What follows is a table of 9 crystals that contain cobalt with their mean nearest-neighbour distance, formation energy and density. None of the values is measured. All were calculated at the PBE level using the unnamed plane-wave code.

\begin{tabular}{lrrrr}
\hline
crystal & structure & mean nearest-neighbour distance (Å) & formation energy (eV/atom) & density (g/cm³) \\
\hline
Co2CuAuSn2 & P-3m1 & 2.624 & 0.111 & 11.004 \\
Co3Ni2W2 & I4mm & 2.516 & 0.085 & 12.598 \\
Mn2FeCo3Ni6 & Pmm2 & 2.500 & -0.048 & 8.559 \\
Fe2CoNi3Pt2 & C2/m & 2.585 & -0.122 & 12.178 \\
NbCo3Rh3W & P-4m2 & 2.606 & -0.245 & 11.931 \\
Co3IrSiGe & Pm & 2.363 & -0.263 & 10.803 \\
V2MnCoP2 & R3m & 2.296 & -0.665 & 5.979 \\
CoBiO3 & P4mm & 1.971 & -0.964 & 8.853 \\
MgCoO2 & Cm & 1.976 & -1.606 & 3.968 \\
\hline
\end{tabular}

The mean nearest-neighbour distance and the density tend to move together. A larger mean nearest-neighbour distance usually comes with a higher density, but not in every case. One exception is Co2CuAuSn2 compared with Co3Ni2W2. Although the mean nearest-neighbour distance of Co2CuAuSn2 is larger, at 2.624 Å against 2.516 Å, its density of 11.004 g/cm³ is lower than the 12.598 g/cm³ of Co3Ni2W2.

A second exception concerns V2MnCoP2 and CoBiO3. V2MnCoP2 has the larger mean nearest-neighbour distance, 2.296 Å against 1.971 Å, yet its density is lower than that of CoBiO3, 5.979 g/cm³ against 8.853 g/cm³. Of all the crystals listed, Co3Ni2W2 has the highest density (12.598 g/cm³) and MgCoO2 the lowest (3.968 g/cm³).